### Results for crystals that contain silicon: formation energy, mean nearest-neighbour distance and density

Below are the formation energy, mean nearest-neighbour distance and density of 10 crystals that contain silicon. None of these values is measured: each was calculated with MACE-MPA-0, using MACE 0.3.16.

| crystal | structure | formation energy (eV/atom) | mean nearest-neighbour distance (Å) | density (g/cm³) |
|---|---|---|---|---|
| Ca3Al2Si2 | Immm | −0.4387 | 2.779 | 2.24 |
| CaGa2Si2 | I4/mmm | −0.1594 | 2.695 | 3.88 |
| Zr2NbSiO8 | Cmmm | −2.9918 | 1.921 | 5.15 |
| LuInSi2O7 | C2 | −2.9261 | 1.740 | 5.49 |
| SnSiO4 | Pmmm | −2.0739 | 1.893 | 5.59 |
| Co2Ni2IrSi10 | R3m | −0.4440 | 2.329 | 5.75 |
| Nb2CuSi2 | Immm | −0.5278 | 2.448 | 7.09 |
| NiPtRu2Si3Ge | Pm | −0.5269 | 2.405 | 9.01 |
| Pd6Si2Ge | P-62m | −0.6179 | 2.486 | 9.55 |
| Ta2W2Si7Ge | Pm | −0.3341 | 2.614 | 9.78 |

On the whole, the mean nearest-neighbour distance is larger where the formation energy is higher. Compare Co2Ni2IrSi10 with Pd6Si2Ge: Co2Ni2IrSi10 has the higher formation energy (−0.4440 eV/atom against −0.6179 eV/atom) but the smaller mean nearest-neighbour distance (2.329 Å against 2.486 Å). The mean nearest-neighbour distance ranges from 1.740 Å for LuInSi2O7 to 2.779 Å for Ca3Al2Si2.